**Change in volume per atom and distance to the site's neighbours for a set of indium-doped crystals**

Using VASP 6.6.1 with PBEsol, we calculated the change in volume per atom and distance to the site's neighbours of 12 indium-doped crystals. The results are tabulated here.

```
crystal    crystal structure                      defect  change in volume (%)  mean distance to neighbours (Å)
BaSrTi2O6               Amm2  In-doped, cell of 30 atoms                   3.4                             2.11
ZrTiO4                 I-4m2  In-doped, cell of 30 atoms                   2.9                             2.14
MgMoO4                  P2/c  In-doped, cell of 24 atoms                   2.7                             2.16
MgSiN2                  P3m1  In-doped, cell of 36 atoms                   2.3                             2.09
RbYCdN2                P-4m2  In-doped, cell of 30 atoms                   2.0                             2.23
ZrNbO4                 P-4m2  In-doped, cell of 24 atoms                   1.3                             2.10
Be3CdO4                   Pm  In-doped, cell of 32 atoms                   1.1                             2.18
Mg3Sb2                 P-3m1  In-doped, cell of 45 atoms                   0.4                             3.04
La4Sb3                 I-43d  In-doped, cell of 28 atoms                   0.3                             3.35
Ti3Sb                  Pm-3n  In-doped, cell of 32 atoms                   0.3                             2.91
ThCoSn                 P-62m  In-doped, cell of 27 atoms                  -0.1                             3.07
Li3Pb                  Fm-3m  In-doped, cell of 32 atoms                  -0.1                             2.88
```

In-doped MgMoO4 and In-doped Be3CdO4 have nearly equal distances to the site's neighbours (2.16 Å and 2.18 Å) but clearly different changes in volume per atom (2.7 % and 1.1 %). In general, change in volume per atom falls as distance to the site's neighbours rises in this set. Compared with In-doped ZrNbO4, In-doped MgMoO4 has a larger distance to the site's neighbours (2.16 Å versus 2.10 Å) and yet a larger change in volume per atom (2.7 % versus 1.3 %).